For 7 films that contain aluminium, the work function and mean nearest-neighbour distance were calculated with r2SCAN using the unnamed code. The results are given in the table below.

| crystal | crystal structure | film | work function (eV) | mean nearest-neighbour distance (Å) |
|---|---|---|---|---|
| AlNi3Cu5(100) | – | 8 Å, Ni at the surface | 4.52 | 2.395 |
| Al5Ni2Cu3(010) | Cm | 8.0 Å | 4.81 | 2.420 |
| AlCoAg(100) | I4mm | 8.7 Å | 4.03 | 2.460 |
| Al3Ru4Mo(100) | I4/mmm | 6.4 Å | 4.86 | 2.561 |
| VAl3(100) | I4/mmm | 3.8 Å | 4.46 | 2.620 |
| TiAl4(11-20) | R-3m | 5.9 Å | 3.96 | 2.725 |
| Th2Al(101) | – | 9 Å, Al at the surface | 3.18 | 3.050 |

Among these crystals, the mean nearest-neighbour distance reached its maximum of 3.050 Å for Th2Al(101) and its minimum of 2.395 Å for AlNi3Cu5(100). On the whole, the work function and the mean nearest-neighbour distance moved in opposite directions: crystals whose work function was larger mostly had a smaller mean nearest-neighbour distance. For Al3Ru4Mo(100) and AlNi3Cu5(100), the relation was reversed: Al3Ru4Mo(100) had the larger work function (4.86 eV, compared with 4.52 eV), yet its mean nearest-neighbour distance (2.561 Å) was larger than that of AlNi3Cu5(100) (2.395 Å).